# Films that contain iodine: ionisation energy, minimum direct gap and surface energy

The table gives calculated values of the ionisation energy, minimum direct gap and surface energy for 8 films that contain iodine. The calculations were done in the unnamed plane-wave code with r2SCAN.

| crystal | crystal structure | film | ionisation energy (eV) | minimum direct gap (eV) | surface energy (J/m²) |
|---|---|---|---|---|---|
| NaIO4(001) | I4_1/a | 11.4 Å | 8.7 | 2.82 | 0.250 |
| AgIO4(001) | I4_1/a | 5.8 Å | 7.3 | 1.45 | 0.271 |
| SrBiIO2(100) | Cmcm | 5.9 Å | 6.6 | 3.14 | 0.733 |
| TlPbI3(110) | Cmcm | 13.1 Å | 6.2 | 2.69 | 0.178 |
| Li2HIO(001) | Pnma | 13.0 Å | 6.1 | 4.40 | 0.241 |
| Rb2SiI5Br(100) | I4mm | 7.9 Å | 6.0 | 1.06 | 0.088 |
| CuAgI2(11-20) | P3m1 | 10.8 Å | 5.2 | 1.74 | 0.072 |
| CuI(110) | zinc blende | 10.5 Å | 4.8 | 2.02 | 0.143 |

The ionisation energy and the surface energy seem to follow each other: in most cases, a crystal with a higher ionisation energy also has a higher surface energy. NaIO4(001) departs from this tendency: its ionisation energy is higher than that of SrBiIO2(100) (8.7 eV against 6.6 eV), yet its surface energy is lower (0.250 J/m² against 0.733 J/m²). Among these crystals, the surface energy is highest for SrBiIO2(100) (0.733 J/m²) and lowest for CuAgI2(11-20) (0.072 J/m²).